For 6 cobalt-doped crystals, the distance to the site's neighbours, maximum atomic spin moment and change in volume per atom below were calculated with r2SCAN in VASP 6.6.1.

| crystal | crystal structure | defect | mean distance to neighbours (Å) | max. spin moment of an atom (μB) | change in volume (%) |
|---|---|---|---|---|---|
| ZnO | zinc blende | Co-doped, cell of 32 atoms | 1.971 | 2.6 | −0.1 |
| MgCO3 | R-3c | Co-doped, cell of 40 atoms | 2.105 | 2.7 | 0.0 |
| Si7Ge | P-4m2 | Co-doped, cell of 32 atoms | 2.249 | 0.9 | −1.0 |
| Si | diamond | Co-doped, cell of 32 atoms | 2.257 | 0.9 | −1.0 |
| Si7Sn | I-42m | Co-doped, cell of 32 atoms | 2.260 | 1.0 | −1.0 |
| Ag3Pt | Cu3Au type | Co-doped, cell of 32 atoms | 2.838 | 2.0 | −0.5 |

Averaged over the 3 crystals that contain silicon, the maximum atomic spin moment is 0.9 μB, against 2.4 μB for the others. Where the maximum atomic spin moment is larger, the change in volume per atom tends to be larger as well.